Minimum direct gaps of crystals that contain potassium

For 11 crystals that contain potassium, the table gives minimum direct gaps. The values come from TPSS calculations that I run in Quantum ESPRESSO 7.5. These values use structures that I first relax with PBEsol. The mean atomic mass is taken from the formula, not from the calculations.

| crystal | structure | minimum direct gap (eV) | mean atomic mass (u) |
|---|---|---|---|
| KTiCuN2 | P-4m2 | 1.4 | 35.7 |
| KLaTi2O6 | Amm2 | 2.3 | 37.0 |
| KYHg2Cl8 | Cm | 2.4 | 67.7 |
| K2O | antifluorite | 2.8 | 31.4 |
| KLaS2 | R-3m | 3.0 | 60.5 |
| KYCd2Cl8 | Cm | 3.5 | 53.0 |
| KC | Immm | 3.7 | 25.6 |
| KC | I4_1/acd | 3.7 | 25.6 |
| KLaHf2O6 | Amm2 | 3.9 | 63.1 |
| K3BrCl2 | P-3m1 | 5.1 | 44.7 |
| K3BrCl2 | I4/mmm | 5.3 | 44.7 |

Of all the crystals here, K3BrCl2 (I4/mmm) comes out with the largest minimum direct gap (5.3 eV), while KTiCuN2 has the smallest (1.4 eV). Between the minimum direct gap and the mean atomic mass, this table shows no clear relation. Averaged over the crystals that contain chlorine, 4 in all, the minimum direct gap is 4.1 eV. For the rest it is 3.0 eV.